### Lattice parameter b, formation energy and effective electron mass of crystals of space group P1 that contain oxygen: calculated values

This table contains 10 crystals of space group P1 that contain oxygen. For each, the lattice parameter b, formation energy and effective electron mass were calculated with LDA in VASP.

```
crystal          b (Å)  formation energy (eV/atom)  electron mass (mₑ)
ZrHfW2O10         5.53                      -3.009                1.23
Li4Si3GeO10       5.78                      -2.759                0.61
TaGaO4            5.21                      -2.645                0.73
ZrHf3Te2S2O4      5.76                      -2.512                0.71
Zr3HfTe2S2O4      5.82                      -2.507                0.89
Cs2Zn2B2AsP3O16   7.78                      -2.416                0.70
CsZnBAsPO8        7.77                      -2.257                0.61
Cs2Zn2B2As3PO16   7.89                      -2.101                0.56
Li4TeSeO6         5.34                      -1.836                1.03
ZrSi2GeN4O2       5.48                      -1.697                1.42
```

Across the table, the lattice parameter b mostly decreases as the effective electron mass increases. ZrHfW2O10 and TaGaO4 depart from this tendency. The effective electron mass of ZrHfW2O10 is larger (1.23 mₑ against 0.73 mₑ), but its lattice parameter b is larger (5.53 Å against 5.21 Å).

Of all entries, Cs2Zn2B2As3PO16 has the largest lattice parameter b (7.89 Å) and TaGaO4 the smallest lattice parameter b (5.21 Å). The mean lattice parameter b is 7.81 Å among the 3 crystals that contain boron and 5.56 Å among the others. The effective electron mass of ZrHf3Te2S2O4, 0.71 mₑ, is close to that of Cs2Zn2B2AsP3O16, 0.70 mₑ. Their lattice parameters b differ clearly: 5.76 Å against 7.78 Å.